### Comparing defect formation energy and maximum shift of a host atom across point defects in crystals that contain zirconium

We calculated the defect formation energy and maximum shift of a host atom of 10 point defects in crystals that contain zirconium with PET-MAD-S 1.6+D3(BJ). The calculations were run in UPET. The results are in the table.

| crystal | crystal structure | defect | defect formation energy (eV) | max. shift of a host atom (Å) |
|---|---|---|---|---|
| ScZrAgSe4 | Imma | Zr vacancy, cell of 27 atoms | 7.7 | 0.28 |
| Mg2ZrTiS6 | R3 | Mg-on-Zr antisite, cell of 40 atoms | 3.6 | 0.15 |
| ZrSnSe4 | P-3m1 | Sn vacancy, cell of 23 atoms | 3.3 | 1.32 |
| Zr2SeS3 | P3m1 | S vacancy (site 3 of 3), cell of 53 atoms | 3.0 | 0.29 |
| ZrHfSnS6 | P3m1 | Sn interstitial, cell of 37 atoms | 0.5 | 2.86 |
| Zr2Se3S | Cm | Se-on-S antisite, cell of 36 atoms | 0.5 | 0.03 |
| Zr2Sn2Se5S3 | Cm | S-on-Se antisite (site 1 of 5), cell of 24 atoms | −0.2 | 0.02 |
| ZrTiPb2O6 | P4mm | Ti-on-Pb antisite, cell of 30 atoms | −0.8 | 0.25 |
| Zr2TiSe4S2 | P3m1 | F interstitial, cell of 37 atoms | −2.0 | 0.43 |
| ZrSeS | C2/m | Zr interstitial, cell of 37 atoms | −2.6 | 0.18 |

- The defect formation energy does not tell us much about the maximum shift of a host atom in this table. There is no clear pattern.
- The largest maximum shift of a host atom belongs to the Sn interstitial in ZrHfSnS6, with 2.86 Å. The smallest maximum shift of a host atom belongs to the S-on-Se antisite in Zr2Sn2Se5S3, with 0.02 Å.
- We split the table into two groups. The 3 crystals that contain tin have a mean maximum shift of a host atom of 1.40 Å. The others average 0.23 Å.

The defects carry no charge. Their energies count atoms as exchanged with the pure elements.